Results for films that contain oxygen: density of states near the Fermi level and work function

For 9 films that contain oxygen, the table gives the density of states near the Fermi level and work function as calculated with PBE. The calculations were run in CP2K 2026.2. The crystal structures used here were relaxed beforehand with PBEsol.

| crystal | crystal structure | film | DOS within 0.2 eV of the Fermi level (states/eV per atom) | work function (eV) |
|---|---|---|---|---|
| LaO(110) | rock salt | 3.6 Å | 1.798 | 3.08 |
| SrRuO3(100) | Pnma | 5.5 Å | 0.883 | 4.32 |
| NbRuO4(100) | Cmmm | 6.5 Å | 0.827 | 5.19 |
| IrO2(100) | rutile | 6.7 Å | 0.778 | 6.27 |
| TiO(11-20) | – | 8 Å, Ti at the surface | 0.755 | 3.70 |
| CoPtO2(11-20) | R-3m | 5.6 Å | 0.605 | 4.78 |
| VRuO4(100) | Cmmm | 9.8 Å | 0.537 | 5.34 |
| HfTi2N2O(110) | I4mm | 4.3 Å | 0.507 | 2.34 |
| LiOsO3(11-20) | R-3c | 10.2 Å | 0.444 | 5.30 |

Looking at the density of states near the Fermi level column, LaO(110) comes out on top with 1.798 states/eV per atom and LiOsO3(11-20) at the bottom with 0.444 states/eV per atom. The values in the table do not show any clear tendency linking the density of states near the Fermi level with the work function.